# Crystals of space group Fmm2: net spin moment per atom outside the frozen 4f shells and formation energy

I calculated the net spin moment per atom outside the frozen 4f shells and formation energy of 12 crystals of space group Fmm2 with PBE, using VASP, and collected the results in the table below.

```
crystal       net moment per atom, without frozen 4f (μB)  formation energy (eV/atom)
TmZn8Fe4                                             0.00                       -0.09
Er10Ga5Co                                            0.00                       -0.44
Tb3Fe4Sn4                                            0.00                       -0.24
TbCr4In8                                             0.00                        0.14
NdGa3Ni10                                            0.00                       -0.33
Ho3Mn4Au4                                            0.04                       -0.19
Nd10CrSi3Ge2                                         0.06                       -0.46
Tm4Fe4Ge7                                            0.19                       -0.54
Nd2Sc2Mn4Ge7                                         0.27                       -0.48
PrCo10Pb3C                                           0.67                        0.17
PrGa3Co10                                            0.84                       -0.17
SmCo9NiAu3                                           1.10                        0.03
```

For the 4 crystals that contain cobalt, the net spin moment per atom outside the frozen 4f shells averages 0.65 μB, against 0.07 μB for the remaining ones. The net spin moment per atom outside the frozen 4f shells and the formation energy appear unrelated in this set of crystals.